# Computed mean nearest-neighbour distance and elastic constant C12 of crystals of three elements

We calculate the mean nearest-neighbour distance and elastic constant C12 of 20 crystals of three elements with PET-OMat-S, using UPET 0.3.1, and collect the results below.

| crystal | mean nearest-neighbour distance (Å) | C12 (GPa) |
|---|---|---|
| Ni3RuSn4 (R3) | 2.661 | 97.3 |
| Li18Si3Pb5 (P3m1) | 2.684 | 27.9 |
| MnFe2Co (P-6m2) | 2.409 | 98.8 |
| CoCu4O5 (P3m1) | 1.957 | 119.4 |
| NbSiC2 (R3m) | 1.969 | 107.3 |
| Na3NbSe4 (I-43m) | 2.679 | 10.8 |
| CuSbS2 (P3m1) | 2.381 | 38.3 |
| ThIrPb (P-62m) | 2.966 | 91.0 |
| Zn8TeSe7 (R3m) | 2.492 | 35.9 |
| HfAlCu2 (P4mm) | 2.606 | 115.7 |
| NbVN2 (P3m1) | 1.933 | 188.7 |
| NbFeSb (half-Heusler) | 2.581 | 62.2 |
| Sc3GaN4 (P-43m) | 2.054 | 122.3 |
| Ba2SbI (P3m1) | 3.476 | 10.2 |
| Mg2TeS (R3m) | 2.557 | 32.9 |
| AlCoCu (P3m1) | 2.488 | 99.1 |
| Fe3Co3Pd (R3) | 2.483 | 118.7 |
| CaYbMg4 (P-6m2) | 3.177 | 22.8 |
| Ge2Pb3C (P3m1) | 2.557 | 31.5 |
| HfCr4C5 (R-3m) | 2.071 | 137.5 |

The mean nearest-neighbour distance ranges from 1.933 Å for NbVN2 up to 3.476 Å for Ba2SbI. The mean nearest-neighbour distance and the elastic constant C12 mostly move in opposite directions across the table. Compare HfAlCu2 and CuSbS2. The mean nearest-neighbour distance of HfAlCu2 is larger, 2.606 Å against 2.381 Å, yet its elastic constant C12 of 115.7 GPa is higher than the 38.3 GPa of CuSbS2. Similar mean nearest-neighbour distances, 2.661 Å for Ni3RuSn4 and 2.679 Å for Na3NbSe4, go with distinct elastic constants C12, 97.3 GPa and 10.8 GPa.